We calculated the outward shift of the neighbours and defect formation energy of 14 niobium vacancies in crystals that contain nitrogen with PET-OMAD-S, using UPET. The results are summarized in the table.

```
crystal,crystal structure,defect,mean outward shift of neighbours (Å),defect formation energy (eV)
Nb2CN,P-3m1,"Nb vacancy, cell of 35 atoms",0.069,4.44
TaNb3N4,Pmm2,"Nb vacancy (site 1 of 3), cell of 31 atoms",0.062,1.47
Nb5CN4,I4/m,"Nb vacancy (next to 2 C and 4 N), cell of 29 atoms",-0.005,1.35
Nb3CN2,P-6m2,"Nb vacancy (next to 6 N), cell of 23 atoms",0.121,4.24
Nb2WCN2,P3m1,"Nb vacancy (next to 3 C and 3 N), cell of 23 atoms",0.072,3.88
TiTa3Nb2N6,Amm2,"Nb vacancy (site 1 of 2), cell of 23 atoms",0.058,2.14
TaNb3VN5,P3m1,"Nb vacancy (site 3 of 3), cell of 39 atoms",0.077,3.01
TiNbCN,P-6m2,"Nb vacancy (next to 5 C), cell of 35 atoms",0.019,5.31
TaNbCN,P3m1,"Nb vacancy, cell of 35 atoms",0.131,4.76
Nb2CrWN2,P4mm,"Nb vacancy (site 2 of 2), cell of 23 atoms",0.026,3.08
NbN,NiAs type,"Nb vacancy, cell of 35 atoms",0.075,-0.96
TaNb4N5,P-6m2,"Nb vacancy (site 1 of 2), cell of 39 atoms",0.085,3.00
TaNbN2,Cm,"Nb vacancy (site 1 of 2), cell of 23 atoms",0.108,2.61
NbMo2CN2,P-6m2,"Nb vacancy, cell of 23 atoms",0.078,1.98
```

At 5.31 eV, the defect formation energy of the Nb vacancy in TiNbCN is the highest in the set. At the other end is the Nb vacancy in NbN, with -0.96 eV. Across these entries, the defect formation energy and the outward shift of the neighbours vary without an evident pattern between them.

The energies refer to neutral defects, formed by exchanging atoms with the pure elements.